## Calculated Young's modulus and formation energy of crystals that contain phosphorus

Calculations with SevenNet-l3i5 in SevenNet 0.13.0 have given us the Young's modulus and formation energy of 17 crystals that contain phosphorus, which are set out in the table below. Whether each of these crystals can be prepared is not something the calculations can answer, and a number of them exist only on paper.

```
crystal	Young's modulus (GPa)	formation energy (eV/atom)
Y4PN3 (Pm-3m)	191	-1.455
Al4As3P (Pmm2)	86	-0.541
Al3As2P (Cmc2_1)	89	-0.546
In4BiAsP2 (R3m)	51	-0.109
In5As4P (Cm)	61	-0.236
Al2AsP (Ima2)	93	-0.573
AlGa2As2P (Cm)	85	-0.435
Cd4SiGe3As4P4 (P1)	58	-0.125
Al3Ga3As2P4 (Pmm2)	95	-0.497
Al8As7P (P3m1)	83	-0.514
Li6AsPO8 (P23)	92	-2.048
In6SbAs3P2 (Pm)	59	-0.210
Ta2WMoP4 (P3m1)	263	-0.805
Al3Ga3PN5 (P1)	185	-0.725
Zn2SiGeP4 (I-4)	86	-0.279
Al2Ga3As2P3 (Imm2)	93	-0.467
Mn3FeCo4P4 (Pm)	167	-0.639
```

Among these crystals, Ta2WMoP4 has the highest Young's modulus, at 263 GPa, while In4BiAsP2 has the lowest, at 51 GPa. As the Young's modulus becomes higher, the formation energy generally becomes lower, though a few crystals may depart from this pattern. Against this trend, Mn3FeCo4P4 combines a higher Young's modulus than Li6AsPO8 (167 GPa versus 92 GPa) with a formation energy that is higher (−0.639 eV/atom versus −2.048 eV/atom). Taking the mean Young's modulus separately, we obtain 79 GPa for the 12 crystals that contain arsenic and 178 GPa for all others.